Below are 16 crystals with the cubic perovskite structure. For each, the table gives transverse speed of sound and elastic constant C44, calculated with SevenNet-l3i5 in SevenNet 0.13.0.

| crystal | transverse speed of sound (km/s) | C44 (GPa) |
|---|---|---|
| BaGeO3 | 3.857 | 131.4 |
| ScAlO3 | 5.216 | 119.4 |
| SrTiO3 | 4.481 | 98.7 |
| AlInO3 | 3.738 | 92.3 |
| PbTiO3 | 3.283 | 88.3 |
| SrHfO3 | 3.630 | 78.8 |
| SrZrO3 | 4.107 | 67.8 |
| GeSnO3 | 3.283 | 51.9 |
| TiBiO3 | 2.538 | 44.5 |
| NaMgF3 | 3.838 | 35.7 |
| ZrGeO3 | 3.310 | 31.9 |
| LaFeS3 | 2.296 | 18.9 |
| LaFeSe3 | 1.746 | 12.7 |
| KHgCl3 | 1.568 | 7.4 |
| KPbCl3 | 1.636 | 4.2 |
| RbPbI3 | 1.215 | 2.8 |

- Compare the two ends. ScAlO3 shows the highest transverse speed of sound, 5.216 km/s. RbPbI3 shows the lowest transverse speed of sound, 1.215 km/s.
- There is a tendency here. Crystals with a higher transverse speed of sound mostly show a higher elastic constant C44 too.
- Take NaMgF3 and PbTiO3. NaMgF3 has the higher transverse speed of sound, 3.838 km/s against 3.283 km/s. But its elastic constant C44 is lower, 35.7 GPa against 88.3 GPa.
- Of the crystals listed, 10 contain oxygen. On average their transverse speed of sound is 3.744 km/s, against 2.050 km/s for the rest.